**Density of states near the Fermi level, distance to the site's neighbours and change in volume per atom across point defects in crystals that contain nitrogen**

This entry records density of states near the Fermi level, distance to the site's neighbours and change in volume per atom for 8 point defects in crystals that contain nitrogen. None of the values are measured: each comes from a PBEsol calculation in VASP.

| crystal | crystal structure | defect | DOS within 0.4 eV of the Fermi level (states/eV per atom) | mean distance to neighbours (Å) | change in volume (%) |
|---|---|---|---|---|---|
| WN | WC type | 5.56% Sb | 0.4 | 2.3826 | 3.14 |
| Nb2CN | Imm2 | 12.5% S | 0.5 | 2.3647 | 2.60 |
| Zr2NbCN2 | Imm2 | 25% O | 0.4 | 2.3640 | 0.69 |
| TiTaCN | R3m | 25% O | 0.3 | 2.2722 | 0.71 |
| Ta5NbN6 | P-62m | 16.7% C | 0.1 | 2.1381 | 0.99 |
| Ti2N | I4_1/amd | O-doped, cell of 30 atoms | 0.5 | 2.0669 | -0.18 |
| TiNbN2 | P3m1 | 5.56% C | 0.5 | 2.0609 | 1.07 |
| VFeN2 | P-4m2 | Cr-doped, cell of 32 atoms | 0.8 | 1.8445 | -0.50 |

For change in volume per atom, the extremes are WN with 5.56% Sb at 3.14 % and Cr-doped VFeN2 at -0.50 %, the former being the largest and the latter the smallest in the set. Change in volume per atom and distance to the site's neighbours broadly go together here: a larger change in volume per atom usually comes with a larger distance to the site's neighbours. It does not hold for TiNbN2 with 5.56% C against Zr2NbCN2 with 25% O: change in volume per atom 1.07 % against 0.69 %, but distance to the site's neighbours 2.0609 Å against 2.3640 Å, so the distance to the site's neighbours of TiNbN2 with 5.56% C is smaller.